Calculations with PBEsol in VASP have now been completed for 13 films that contain silver, and the table presents the resulting minimum direct gap and surface energy.

```
crystal,crystal structure,film,minimum direct gap (eV),surface energy (J/m²)
Ag2O3(010),Fdd2,12.8 Å,0.329,1.157
AgInTe2(11-20),R3m,6.9 Å,0.383,0.269
Ba2Ag2BiP(11-20),P-6m2,4.7 Å,0.768,0.623
AgIO4(001),I4_1/a,5.8 Å,0.788,0.198
InAgSe2(11-20),P3m1,6.4 Å,1.010,0.234
Ag2Se(100),Cmcm,9.2 Å,1.357,0.236
Ag2SO4(010),Fddd,5.7 Å,1.518,0.233
Li3AgPCl(11-20),R3m,3.5 Å,1.542,0.487
AlAgSeS(010),Cc,12.2 Å,1.812,0.418
TaAgO3(11-20),R-3c,11.0 Å,1.951,0.908
CuAgI2(11-20),P3m1,6.5 Å,1.971,0.065
LaAgO2(11-20),R-3m,7.6 Å,2.798,0.709
AlAgSe2(110),I-42d,4.2 Å,2.857,0.344
```

- Of the crystals in the table, AlAgSe2(110) has the largest minimum direct gap, at 2.857 eV, and Ag2O3(010) the smallest, at 0.329 eV.
- The data do not show any evident connection between the minimum direct gap and the surface energy.
- TaAgO3(11-20) and CuAgI2(11-20) show that a similar minimum direct gap need not imply a similar surface energy: their minimum direct gaps are 1.951 eV and 1.971 eV, their surface energies 0.908 J/m² and 0.065 J/m².